The table below lists 16 point defects in crystals that contain lithium with their change in volume per atom and distance to the site's neighbours, all calculated with PBEsol in VASP 6.6.1.

```
crystal     crystal structure                                          defect  change in volume (%)  mean distance to neighbours (Å)
Li2MgTl               Heusler                                        12.5% Zn                  -1.6                             2.83
Li5Al4                  P-3m1                      Fe-doped, cell of 36 atoms                  -1.6                             2.82
LiTaO3                    R3c                      Rh-doped, cell of 40 atoms                  -1.0                             1.96
Sr4LiMg                  I422                      In-doped, cell of 24 atoms                  -0.7                             3.53
Li2InNi                 F-43m                                        12.5% Co                  -0.2                             2.64
Li3CrO4                Pmn2_1                                         6.25% F                   0.1                             1.91
Li4Mg2SiSn               Cmm2                      Sb-doped, cell of 32 atoms                   0.5                             3.09
LiGaPdCl6               P-31c                      Ge-doped, cell of 36 atoms                   0.7                             2.39
LiYCu4                  F-43m                      Ag-doped, cell of 24 atoms                   2.0                             2.58
LiF                    I4/mmm  25% O, −1.6% biaxial strain in the (001) plane                   2.1                             2.02
LiFeP                  P4/nmm                                        12.5% Sb                   3.7                             2.47
RbLi2H3                 P-3m1                                          25% Mg                   4.1                             2.19
Li2H2SeO5                P2_1                                          25% Hg                   4.8                             2.58
RbLiS                  P4/nmm                      Sb-doped, cell of 24 atoms                   5.7                             2.83
Li2O             antifluorite                      Zn-doped, cell of 24 atoms                   7.0                             2.13
LiMnAs                 P4/nmm                                          25% Sn                   9.2                             2.66
```

The distance to the site's neighbours and the change in volume per atom appear unrelated in this table, at least in any clear way. For the distance to the site's neighbours, the range runs from 1.91 Å for Li3CrO4 with 6.25% F up to 3.53 Å for In-doped Sr4LiMg.